Notes on point defects in crystals that contain copper: change in volume per atom and distance to the site's neighbours

This table gives the change in volume per atom and distance to the site's neighbours of 10 point defects in crystals that contain copper. The values are results of calculations with LDA in the unnamed plane-wave code.

| crystal | crystal structure | defect | change in volume (%) | mean distance to neighbours (Å) |
|---|---|---|---|---|
| Cu3Ag3Sn2 | Pmm2 | Pd-doped, −0.75% biaxial strain in the (100) plane, cell of 32 atoms | -0.38 | 2.7651 |
| Cu2AgSn | P2_1/m | 12.5% Fe | -0.49 | 2.7012 |
| NiCu2Au | P2/m | 25% Li | -3.17 | 2.5365 |
| Al4Cu15 | P4/mmm | 12.5% Zn | -0.21 | 2.5314 |
| NiCu | P4/mmm | 12.5% Pt | 3.44 | 2.5185 |
| Al2CoCu | Cmmm | Ni-doped, cell of 36 atoms | -0.30 | 2.4038 |
| NiCu2 | fluorite | Mn-doped, cell of 24 atoms | 1.36 | 2.3714 |
| AlGaCu2Se4 | I-4 | As-doped, cell of 32 atoms | 0.00 | 2.3415 |
| Cu2SnS3 | Cc | 16.7% P | -0.36 | 2.3376 |
| GaCuGe2O6 | R3 | Al-doped, cell of 40 atoms | -1.21 | 1.9212 |

No clear connection between the change in volume per atom and the distance to the site's neighbours can be seen here. Among these crystals, the change in volume per atom of NiCu with 12.5% Pt is largest, namely 3.44 %. That of NiCu2Au with 25% Li is smallest, namely -3.17 %.